The table lists mean nearest-neighbour distance and density for 7 crystals that contain tin, calculated with PET-MAD-S 1.6 in UPET 0.3.1. The mean atomic mass is fixed by the formula and is not a result of the runs.

```
crystal,structure,mean nearest-neighbour distance (Å),mean atomic mass (u),density (g/cm³)
InAuSn,R-3m,2.865,144,9.7
HgSnPb2Te4,P4/mmm,3.177,156,7.8
HfSn3O8,P2/m,2.062,55,7.5
SnC,wurtzite,2.182,65,6.8
Sn3Se2S,Cmcm,2.770,91,5.6
Sn4SeS3,Pm-3m,2.941,81,5.3
Si7Ge2Sn3C2,Cm,2.177,52,4.3
```

The mean nearest-neighbour distance of HgSnPb2Te4, 3.177 Å, is the largest in the table. That of HfSn3O8, 2.062 Å, is the smallest. Crystals with a higher mean atomic mass mostly have a larger mean nearest-neighbour distance, with some exceptions. Compare InAuSn and Sn4SeS3. InAuSn has a higher mean atomic mass (144 u vs 81 u), but its mean nearest-neighbour distance is smaller: 2.865 Å vs 2.941 Å.